Crystals of three elements, calculated effective electron mass, density, formation energy and volume per atom

The following values of effective electron mass, density, formation energy and volume per atom were calculated for 9 crystals of three elements with r2SCAN, using the unnamed code.

```json
[
  {"crystal": "CsSb4F13", "structure": "I-4", "electron mass (mₑ)": 1.892, "density (g/cm³)": 4.591, "formation energy (eV/atom)": -2.5895, "volume per atom (Å³)": 17.420},
  {"crystal": "AgAsN2", "structure": "I-42d", "electron mass (mₑ)": 0.195, "density (g/cm³)": 6.837, "formation energy (eV/atom)": 0.5036, "volume per atom (Å³)": 12.800},
  {"crystal": "HfSnO3", "structure": "cubic perovskite", "electron mass (mₑ)": 0.265, "density (g/cm³)": 8.196, "formation energy (eV/atom)": -2.5311, "volume per atom (Å³)": 13.988},
  {"crystal": "GaBP2", "structure": "Pmc2_1", "electron mass (mₑ)": 0.312, "density (g/cm³)": 3.790, "formation energy (eV/atom)": -0.3178, "volume per atom (Å³)": 15.607},
  {"crystal": "CsNaTe", "structure": "P4/nmm", "electron mass (mₑ)": 0.344, "density (g/cm³)": 3.560, "formation energy (eV/atom)": -0.9255, "volume per atom (Å³)": 44.075},
  {"crystal": "YGaO3", "structure": "R-3c", "electron mass (mₑ)": 0.530, "density (g/cm³)": 6.264, "formation energy (eV/atom)": -2.9463, "volume per atom (Å³)": 10.955},
  {"crystal": "MgZn5S6", "structure": "Pmm2", "electron mass (mₑ)": 0.209, "density (g/cm³)": 3.749, "formation energy (eV/atom)": -1.1022, "volume per atom (Å³)": 20.064},
  {"crystal": "AlIn4Sb5", "structure": "R3m", "electron mass (mₑ)": 0.023, "density (g/cm³)": 5.347, "formation energy (eV/atom)": -0.2351, "volume per atom (Å³)": 34.007},
  {"crystal": "Al6SbAs5", "structure": "P3m1", "electron mass (mₑ)": 0.323, "density (g/cm³)": 3.809, "formation energy (eV/atom)": -0.5477, "volume per atom (Å³)": 23.913}
]
```

In most cases, a larger effective electron mass goes with a lower formation energy. GaBP2 and MgZn5S6 run against this tendency: GaBP2 has the larger effective electron mass (0.312 mₑ against 0.209 mₑ), yet its formation energy is higher (-0.3178 eV/atom against -1.1022 eV/atom). CsNaTe and HfSnO3 form a further exception: CsNaTe has the larger effective electron mass (0.344 mₑ against 0.265 mₑ), yet its formation energy is higher than that of HfSnO3 (-0.9255 eV/atom against -2.5311 eV/atom). The formation energy ranges from -2.9463 eV/atom for YGaO3 to 0.5036 eV/atom for AgAsN2.